Longitudinal speed of sound and lattice parameter c for a set of crystals of space group P1 that contain nitrogen

The values of longitudinal speed of sound and lattice parameter c in this table are calculated, not measured. They come from PET-OMat-S+D3(BJ) runs in UPET 0.3.1 for 6 crystals of space group P1 that contain nitrogen.

```
crystal       longitudinal speed of sound (km/s)  c (Å)
Hf3Si6Ge3N16                               6.816   8.12
Zr3Si6Ge3N16                               7.677   8.13
Mg4SiGeSn2N8                               7.152   6.75
ScAlGa2In2N6                               6.701   5.80
ScAl2Ga2N5                                 8.814   6.65
YAlIn2N4                                   5.992   6.97
```

These data show no clear trend of lattice parameter c with longitudinal speed of sound. Zr3Si6Ge3N16 has the largest lattice parameter c in the table, at 8.13 Å. ScAlGa2In2N6 has the smallest, at 5.80 Å.